**Films that contain titanium: calculated work function and density of states near the Fermi level**

For 6 films that contain titanium, the table gives the work function and density of states near the Fermi level. These values come from calculations with r2SCAN+rVV10, carried out in VASP 6.6.1. For the structures themselves we relied on a previous relaxation with LDA.

```
crystal	crystal structure	film	work function (eV)	DOS within 0.2 eV of the Fermi level (states/eV per atom)
Zr2TiB6(11-20)	–	9 Å, Ti at the surface	4.6	0.436
HfTiN2(110)	P4/mmm	8.7 Å	2.2	0.436
TiWC2(11-20)	R-3m	7.6 Å	4.2	0.460
TiNb2Al9(100)	C2/m	13.6 Å	4.4	0.463
TiTaNbMo3(010)	Cmm2	4.5 Å	4.7	0.995
Ti2Ag(001)	I4/mmm	11.9 Å	4.1	1.469
```

Knowing the work function of a crystal in this table tells us little about its density of states near the Fermi level.